Maximum zone-centre phonon frequency without LO shift, density, mean nearest-neighbour distance and elastic constant C11 computed for a set of crystals of space group Pm-3m

The table lists maximum zone-centre phonon frequency without LO shift, density, mean nearest-neighbour distance and elastic constant C11 for 11 crystals of space group Pm-3m, calculated with SevenNet-l3i5 in SevenNet.

| crystal | max. phonon at Γ, no LO shift (cm⁻¹) | density (g/cm³) | mean nearest-neighbour distance (Å) | C11 (GPa) |
|---|---|---|---|---|
| YC6 | 2149 | 4.16 | 1.5594 | 13.7 |
| VMn3N | 650 | 7.50 | 2.0058 | 415.9 |
| VNi3N | 376 | 7.73 | 2.0182 | 304.5 |
| Ti3InN4 | 600 | 6.21 | 2.1902 | 473.0 |
| Nb4CN3 | 499 | 7.95 | 2.2314 | 544.3 |
| Hf3InN4 | 439 | 12.16 | 2.2931 | 469.9 |
| Zr3InN4 | 412 | 7.35 | 2.3245 | 422.6 |
| Y3TiN4 | 465 | 5.65 | 2.3873 | 342.2 |
| Sc3InN | 341 | 4.89 | 2.4230 | 189.2 |
| Y4PN3 | 407 | 5.24 | 2.5699 | 218.5 |
| Mg3ZnSe4 | 202 | 4.59 | 2.7393 | 107.4 |

- The elastic constant C11 ranges from 13.7 GPa for YC6 to 544.3 GPa for Nb4CN3.
- On the whole, elastic constant C11 and density rise together in this table: where the elastic constant C11 is higher, the density is mostly higher too.
- The comparison of Ti3InN4 with VNi3N runs against the tendency: the elastic constant C11 of Ti3InN4 is higher (473.0 GPa against 304.5 GPa), whereas its density is lower (6.21 g/cm³ against 7.73 g/cm³).
- Averaged over the 3 crystals that contain yttrium, the elastic constant C11 is 191.5 GPa, while the remaining crystals average 365.8 GPa.
- With elastic constants C11 of 473.0 GPa and 469.9 GPa, Ti3InN4 and Hf3InN4 are almost alike in this respect, but the density is 6.21 g/cm³ for Ti3InN4 and 12.16 g/cm³ for Hf3InN4.
- In the series Ti3InN4 473.0 GPa, Zr3InN4 422.6 GPa, Hf3InN4 469.9 GPa, only one element changes, moving down a group of the periodic table, but the elastic constant C11 does not change in a single direction.